Listed here are 8 crystals of space group Fmm2 with their formation energy, density, band gap and mean nearest-neighbour distance. All values were calculated with PBE in GPAW 26.7.0.

| crystal | formation energy (eV/atom) | density (g/cm³) | band gap (eV) | mean nearest-neighbour distance (Å) |
|---|---|---|---|---|
| Cs2SnI3Br3 | -1.2143 | 4.2 | 0.58 | 3.066 |
| Rb2SnI3Br3 | -1.1615 | 4.0 | 0.51 | 3.038 |
| K2SnI3Br3 | -1.1197 | 3.7 | 0.48 | 3.008 |
| Na2SnI3Br3 | -0.9718 | 3.1 | 0.59 | 2.801 |
| TiTaAl9W | -0.2978 | 5.8 | 0.00 | 2.698 |
| Fe2NiPdB2 | -0.1214 | 8.4 | 0.00 | 2.197 |
| W3Si2Ge4 | -0.0452 | 11.2 | 0.00 | 2.660 |
| W3GePb5 | 0.8573 | 14.1 | 0.00 | 2.829 |

- There is a tendency for the density to be lower where the band gap is larger.
- This does not hold for Cs2SnI3Br3 and K2SnI3Br3. The band gap of Cs2SnI3Br3 is larger (0.58 eV against 0.48 eV), while its density is higher (4.2 g/cm³ against 3.7 g/cm³).
- Averaged over the 4 crystals that contain bromine, the band gap is 0.54 eV, compared with 0.00 eV for the rest.
- Replacing one element by the next heavier member of its group does not move the band gap consistently one way: Na2SnI3Br3 0.59 eV, K2SnI3Br3 0.48 eV, Rb2SnI3Br3 0.51 eV, Cs2SnI3Br3 0.58 eV.